This covers 7 crystals with the half-Heusler structure that contain antimony. For each one the table gives elastic constant C12, transverse speed of sound and mean nearest-neighbour distance, calculated with r2SCAN in GPAW.

<table>
<tr><th>crystal</th><th>C12 (GPa)</th><th>transverse speed of sound (km/s)</th><th>mean nearest-neighbour distance (Å)</th></tr>
<tr><td>LiZnSb</td><td>31</td><td>2.5</td><td>2.745</td></tr>
<tr><td>ScPtSb</td><td>89</td><td>2.5</td><td>2.752</td></tr>
<tr><td>YPdSb</td><td>67</td><td>2.5</td><td>2.848</td></tr>
<tr><td>ScPdSb</td><td>82</td><td>2.7</td><td>2.748</td></tr>
<tr><td>YNiSb</td><td>45</td><td>2.9</td><td>2.739</td></tr>
<tr><td>NbFeSb</td><td>98</td><td>3.2</td><td>2.567</td></tr>
<tr><td>ScNiSb</td><td>60</td><td>3.3</td><td>2.631</td></tr>
</table>

NbFeSb has the smallest mean nearest-neighbour distance here, 2.567 Å. At the other end is YPdSb, with 2.848 Å. If you sort by mean nearest-neighbour distance, the transverse speed of sound mostly drops as you go. A larger mean nearest-neighbour distance tends to mean a lower transverse speed of sound. The trend breaks for ScPdSb and LiZnSb. Their mean nearest-neighbour distances are 2.748 Å and 2.745 Å, their transverse speeds of sound 2.7 km/s and 2.5 km/s. So ScPdSb has the larger mean nearest-neighbour distance but a higher transverse speed of sound. In ScNiSb 2.631 Å, ScPdSb 2.748 Å, ScPtSb 2.752 Å, one element is replaced by the next one down its group. Each step raises the mean nearest-neighbour distance.